## Calculated maximum shift of a host atom, defect formation energy and outward shift of the neighbours for point defects in crystals that contain tantalum

Here are maximum shift of a host atom, defect formation energy and outward shift of the neighbours for 19 point defects in crystals that contain tantalum. None of these are measured. They were calculated with rev-vdW-DF2 in VASP 6.6.1.

| crystal | crystal structure | defect | max. shift of a host atom (Å) | defect formation energy (eV) | mean outward shift of neighbours (Å) |
|---|---|---|---|---|---|
| HfTaSe4 | P-3m1 | Hf vacancy, cell of 23 atoms | 0.04 | 6.2 | 0.0 |
| TiTa2MoS8 | Pmm2 | Mo-on-Ta antisite (site 2 of 2), cell of 24 atoms | 0.04 | 0.5 | 0.0 |
| TaMo3Se4S4 | P3m1 | Se vacancy (site 1 of 4), cell of 35 atoms | 0.05 | 2.8 | 0.0 |
| TaMoS4 | P-6m2 | Mo vacancy, cell of 23 atoms | 0.06 | 6.6 | 0.0 |
| TaWMoS6 | Cm | S vacancy (site 4 of 6), cell of 26 atoms | 0.08 | 3.3 | 0.0 |
| TaWSe4 | P-6m2 | Se vacancy (next to 3 W), cell of 23 atoms | 0.08 | 3.5 | −0.1 |
| TaNbW2Se8 | Pmm2 | Se vacancy (site 4 of 4), cell of 23 atoms | 0.08 | 3.5 | −0.1 |
| TaMoTeSe3 | P3m1 | Te-on-Se antisite (site 3 of 3), cell of 24 atoms | 0.09 | 0.5 | 0.0 |
| TaW2MoSe8 | Pmm2 | W-on-Se antisite (site 1 of 4), cell of 24 atoms | 0.10 | 4.3 | −0.1 |
| TaWTe2Se2 | P3m1 | Se vacancy (next to 3 W), cell of 23 atoms | 0.11 | 3.6 | −0.1 |
| Ta2PdSe6 | C2/m | Se vacancy (site 3 of 3), cell of 26 atoms | 0.12 | 2.7 | 0.1 |
| TaMoTe4 | P-6m2 | Ta vacancy, cell of 23 atoms | 0.12 | 1.9 | 0.0 |
| TaPtSe4 | P-3m1 | Se-on-Pt antisite, cell of 24 atoms | 0.13 | 1.4 | 0.1 |
| Ta2PdS6 | C2/m | Pd-on-S antisite (site 3 of 3), cell of 27 atoms | 0.15 | 1.9 | 0.0 |
| TaMoTe2Se2 | P-6m2 | Mo-on-Te antisite, cell of 24 atoms | 0.21 | 2.1 | −0.2 |
| TaMoTe2S2 | P-6m2 | Te vacancy, cell of 23 atoms | 0.26 | 0.8 | −0.2 |
| TaWTeS3 | P3m1 | W-on-S antisite (site 2 of 3), cell of 24 atoms | 0.31 | 4.4 | −0.2 |
| TaWS4 | P-6m2 | S vacancy (next to 3 Ta), cell of 23 atoms | 0.32 | 3.0 | 0.2 |
| TaNbSeS3 | P3m1 | Se vacancy, cell of 23 atoms | 0.40 | 2.1 | 0.2 |

Sorting by maximum shift of a host atom gives no clear order in defect formation energy. The two look unrelated in this set.

We treat neutral defects only. Atoms are exchanged with the pure elements.